### Minimum direct gap and electron affinity for films that contain lead: calculated values

Below, the minimum direct gap and electron affinity are listed for 9 films that contain lead. These values were obtained from calculations with SCAN in VASP. All structures used here had first been relaxed with PBEsol.

| crystal | crystal structure | film | minimum direct gap (eV) | electron affinity (eV) |
|---|---|---|---|---|
| Pb2SeS(11-20) | P3m1 | 5.0 Å | 1.9 | 2.8 |
| CdPbO2(010) | P2_1/m | 8.0 Å | 2.4 | 3.0 |
| PbSO3(010) | P2_1/m | 10.6 Å | 3.4 | 3.1 |
| SnPbTeS(11-20) | R3m | 8.6 Å | 1.1 | 3.6 |
| CdPbS2(10-10) | R-3m | 3.5 Å | 1.0 | 3.7 |
| PbTe(001) | rock salt | 16.1 Å | 0.9 | 3.7 |
| PbSe(001) | rock salt | 15.3 Å | 0.9 | 3.7 |
| SnPbTeSe(11-20) | R3m | 6.6 Å | 0.6 | 4.1 |
| MgPbO3(11-20) | R3c | 10.8 Å | 1.1 | 6.2 |

The electron affinity and the minimum direct gap broadly run in opposite directions: the crystals with a larger electron affinity mostly have a smaller minimum direct gap. An exception is seen with MgPbO3(11-20) and PbTe(001): MgPbO3(11-20) has the larger electron affinity (6.2 eV against 3.7 eV), yet its minimum direct gap (1.1 eV) is larger than that of PbTe(001) (0.9 eV). For the 3 crystals that contain oxygen, the mean minimum direct gap is 2.3 eV. For the remaining ones, it is 1.1 eV. Of all crystals listed, PbSO3(010) has the largest minimum direct gap, at 3.4 eV, and SnPbTeSe(11-20) the smallest, at 0.6 eV.